## Sheets that contain selenium: band gap and electron affinity

This table contains 15 sheets that contain selenium. Their band gap and electron affinity were computed with LAK in VASP 6.6.1. The crystal structures had previously been relaxed with PBE+D3(BJ).

```
crystal                      form  band gap (eV)  electron affinity (eV)
GaSe      turned 180°, Se over Se            2.5                   3.416
InSe                     4 layers            1.9                   3.786
WSe2                 single layer            1.8                   3.355
Ga2TeSe                  2 layers            1.6                   4.028
Mo2SeS3                  2 layers            1.4                   4.451
WMoSe4                   2 layers            1.4                   3.813
MoSe2                    2 layers            1.3                   3.925
HfSeS                single layer            1.3                   4.857
SnSe2                    2 layers            1.3                   5.067
Bi2TeSe2     parallel, Se over Te            1.2                   4.498
ZrSeS                    4 layers            0.9                   5.217
HfSe2                    4 layers            0.9                   4.947
GeSn2Se6                 3 layers            0.9                   5.268
ZrSn3Se8             single layer            0.7                   5.620
Bi2Te2Se                 3 layers            0.7                   4.250
```

The electron affinity ranges from 3.355 eV for WSe2 to 5.620 eV for ZrSn3Se8. A general tendency is observed for the electron affinity to fall as the band gap rises. The tendency is not followed by SnSe2 and Bi2Te2Se. Although the band gap of SnSe2 is larger (1.3 eV against 0.7 eV), its electron affinity is larger than that of Bi2Te2Se (5.067 eV against 4.250 eV). A mean electron affinity of 5.318 eV is found for the 3 crystals that contain tin. The others average 4.212 eV.